## Densities of states near the Fermi level of crystals that contain tantalum

We calculated the densities of states near the Fermi level of 10 crystals that contain tantalum with LDA (VWN), using FLEUR MaX-R8.1, and the results are collected in the following table. The crystal structures had previously been relaxed with r2SCAN. Only the mean atomic mass is taken directly from the formula rather than from the calculations.

| crystal | structure | mean atomic mass (u) | DOS within 0.2 eV of the Fermi level (states/eV per atom) |
|---|---|---|---|
| TaNbN2 | Pmm2 | 75.5 | 0.089 |
| TaNbP2 | Pmm2 | 84.0 | 0.214 |
| ZrTaCN | R3m | 74.5 | 0.306 |
| Ta2Nb2CN3 | P4/mmm | 75.2 | 0.477 |
| Ta3V2C5 | C2/m | 70.5 | 0.483 |
| Ti2TaPd3Ge3 | Amm2 | 90.4 | 0.525 |
| Ta4W5 | P-3m1 | 182.6 | 0.603 |
| TaNb4Ru5 | P2/m | 105.8 | 0.687 |
| HfTaCu2 | P-6m2 | 121.6 | 0.822 |
| Ti2TaAlW4 | P4/mmm | 129.9 | 1.179 |

In general, a higher mean atomic mass is accompanied by a higher density of states near the Fermi level. Not all crystals follow this pattern. The mean atomic mass is higher for TaNbN2 (75.5 u) than for Ta3V2C5 (70.5 u), whereas the density of states near the Fermi level of TaNbN2 (0.089 states/eV per atom) is lower than that of Ta3V2C5 (0.483 states/eV per atom). Among the crystals considered, Ti2TaAlW4 has the highest density of states near the Fermi level (1.179 states/eV per atom) and TaNbN2 the lowest (0.089 states/eV per atom). The 3 crystals that contain nitrogen have a mean density of states near the Fermi level of 0.291 states/eV per atom, compared with 0.645 states/eV per atom for the remainder.